Table of band gap, longitudinal speed of sound and volume per atom for crystals that contain silicon

We calculated the band gap, longitudinal speed of sound and volume per atom of 11 crystals that contain silicon. The method was LDA, and the program was VASP 6.6.1.

| crystal | structure | band gap (eV) | longitudinal speed of sound (km/s) | volume per atom (Å³) |
|---|---|---|---|---|
| Si3SnC4 | P-43m | 1.7 | 9.43 | 11.401 |
| SnSiO4 | I-4m2 | 2.1 | 7.46 | 11.009 |
| Co3NiSi2 | P2_1/m | 0.0 | 7.20 | 10.113 |
| HfSiO4 | I-4m2 | 4.0 | 6.88 | 11.003 |
| Si5Sn | I-4m2 | 0.1 | 6.83 | 21.911 |
| CaCdSi2O6 | C2/c | 3.6 | 6.44 | 11.804 |
| SiGe | zinc blende | 0.4 | 6.38 | 20.851 |
| VWSi2 | Pmmm | 0.0 | 6.15 | 13.231 |
| HfMoSi2 | Pmm2 | 0.0 | 5.58 | 15.507 |
| Mg6SiTe2C | Fm-3m | 0.7 | 5.49 | 20.455 |
| SiGe9 | I-4m2 | 0.3 | 5.32 | 21.941 |

The longitudinal speed of sound ranges from 5.32 km/s for SiGe9 to 9.43 km/s for Si3SnC4. In most cases, a crystal with a higher longitudinal speed of sound has a smaller volume per atom. This is a tendency, not a law.

VWSi2 and Si5Sn are a counterexample. With 6.83 km/s against 6.15 km/s, Si5Sn has the higher longitudinal speed of sound. But its volume per atom is larger: 21.911 Å³, against 13.231 Å³ for VWSi2. The mean longitudinal speed of sound is 7.91 km/s for the 3 crystals that contain tin, and 6.18 km/s for the rest.